Computed mean nearest-neighbour distance and density for crystals of space group P2_1/c

Here we have 9 crystals of space group P2_1/c, and for each one the table lists the mean nearest-neighbour distance and density, all calculated with LDA in Quantum ESPRESSO.

```
crystal  mean nearest-neighbour distance (Å)  density (g/cm³)
Mn2P2O7                                 1.63             3.93
SiSe2O6                                 1.73             4.22
VOF                                     1.98             4.95
TaNO                                    2.01            11.26
LaTaO4                                  2.02             8.11
HfO2                                    2.06            10.48
ZrO2                                    2.07             6.02
TaSN                                    2.18             9.73
TaSeN                                   2.21            10.89
```

Most of the time, the crystal with the higher density is also the one with the larger mean nearest-neighbour distance. One exception is TaNO against ZrO2: TaNO has the higher density (11.26 g/cm³ against 6.02 g/cm³), yet its mean nearest-neighbour distance is smaller, 2.01 Å against 2.07 Å. If we look down the mean nearest-neighbour distance column, TaSeN has the largest mean nearest-neighbour distance, 2.21 Å, while Mn2P2O7 has the smallest mean nearest-neighbour distance, 1.63 Å.